## Table of bulk modulus, Young's modulus and Poisson's ratio, crystals of three elements

Calculated values (PET-MAD-S 1.6+D3(BJ), UPET 0.3.1) of the bulk modulus, Young's modulus and Poisson's ratio are tabulated for 18 crystals of three elements. The mean atomic mass requires no calculation beyond the formula.

| crystal | structure | bulk modulus (GPa) | Young's modulus (GPa) | mean atomic mass (u) | Poisson's ratio |
|---|---|---|---|---|---|
| Na3LiH4 | Pm-3m | 25 | 57.86 | 10.0 | 0.114 |
| Al4N3F3 | C2 | 147 | 229.13 | 20.7 | 0.239 |
| Li6SbAs | P4/mmm | 39 | 76.84 | 29.8 | 0.172 |
| MgGeN2 | R-3m | 216 | 392.25 | 31.2 | 0.197 |
| CaMgCl4 | C2/m | 22 | 32.47 | 34.4 | 0.256 |
| Y2Sc5N7 | C2/m | 178 | 353.48 | 35.8 | 0.170 |
| Na8Se3S | Pm-3m | 27 | 42.21 | 37.7 | 0.237 |
| Ti2Br3Cl5 | P1 | 13 | 19.19 | 51.3 | 0.261 |
| ZrHfCl8 | P2 | 12 | 19.58 | 55.3 | 0.235 |
| Ga2SeS | P6_3mc | 36 | 54.20 | 62.6 | 0.252 |
| ZrPtS4 | P2/m | 38 | 60.54 | 69.1 | 0.235 |
| MoAsBr | R3m | 58 | 68.14 | 83.6 | 0.304 |
| In3As2P | P3m1 | 61 | 66.88 | 87.5 | 0.316 |
| CsSnBr3 | cubic perovskite | 23 | 25.98 | 98.3 | 0.311 |
| Hf2Se3S | P-3m1 | 35 | 56.45 | 104.3 | 0.227 |
| AlIn7Te8 | Cm | 25 | 33.97 | 115.7 | 0.269 |
| ScBiTe3 | R3m | 36 | 55.80 | 127.3 | 0.238 |
| PdPtTe4 | P2_1/c | 77 | 36.39 | 135.3 | 0.421 |

Crystals with a higher Young's modulus mostly have a higher bulk modulus as well. Against the tendency, the bulk modulus of Na3LiH4 is lower than that of PdPtTe4 (25 GPa against 77 GPa), although Na3LiH4 has the higher Young's modulus (57.86 GPa against 36.39 GPa).